## Films that contain bromine compared by electron affinity, band gap and ionisation energy

This table covers 15 films that contain bromine. It shows electron affinity, band gap and ionisation energy. Each value is a PBE result from VASP 6.6.1. The geometry was not relaxed here. That step used PBEsol beforehand.

| crystal | crystal structure | film | electron affinity (eV) | band gap (eV) | ionisation energy (eV) |
|---|---|---|---|---|---|
| LiBr(10-10) | wurtzite | 14.3 Å | 2.1 | 4.946 | 7.062 |
| Li3Al3Br2F10(110) | – | 9 Å, Br at the surface | 2.7 | 4.634 | 7.343 |
| Mg3H2Br2Cl2(100) | – | 7 Å, Br at the surface | 3.0 | 4.228 | 7.248 |
| CsBr(110) | CsCl type | 6.0 Å | 1.3 | 3.974 | 5.250 |
| Cs3I2Br(100) | Cmmm | 15.7 Å | 1.4 | 3.399 | 4.766 |
| Tl2BrCl(11-20) | R-3m | 9.1 Å | 2.5 | 2.939 | 5.458 |
| PbBr2(100) | rutile | 17.6 Å | 3.9 | 2.598 | 6.539 |
| LiCuBrCl(11-20) | P3m1 | 5.8 Å | 2.8 | 2.549 | 5.310 |
| AgBr(11-20) | wurtzite | 4.4 Å | 3.7 | 2.152 | 5.828 |
| CdSbS2Br(010) | C2/m | 7.8 Å | 4.2 | 1.864 | 6.070 |
| BaBiBrO2(100) | I4mm | 6.1 Å | 3.1 | 1.585 | 4.671 |
| CaCdAsBr(11-20) | P-6m2 | 9.6 Å | 3.0 | 1.504 | 4.490 |
| Hg2PBr(11-20) | R3m | 8.6 Å | 4.1 | 1.207 | 5.274 |
| LiAg2Br3(100) | Cmmm | 8.4 Å | 4.0 | 1.002 | 5.003 |
| Si2Ge2Br(010) | – | 13 Å, H-capped, Br at the surface | 4.9 | 0.314 | 5.170 |

As a rule, a larger electron affinity goes with a smaller band gap. Some crystals may not follow it. PbBr2(100) goes against this. Its electron affinity is larger than that of CaCdAsBr(11-20), 3.9 eV against 3.0 eV. Yet its band gap is larger: 2.598 eV against 1.504 eV. Electron affinity spans from 1.3 eV for CsBr(110) to 4.9 eV for Si2Ge2Br(010). So Si2Ge2Br(010) has the largest electron affinity and CsBr(110) the smallest electron affinity.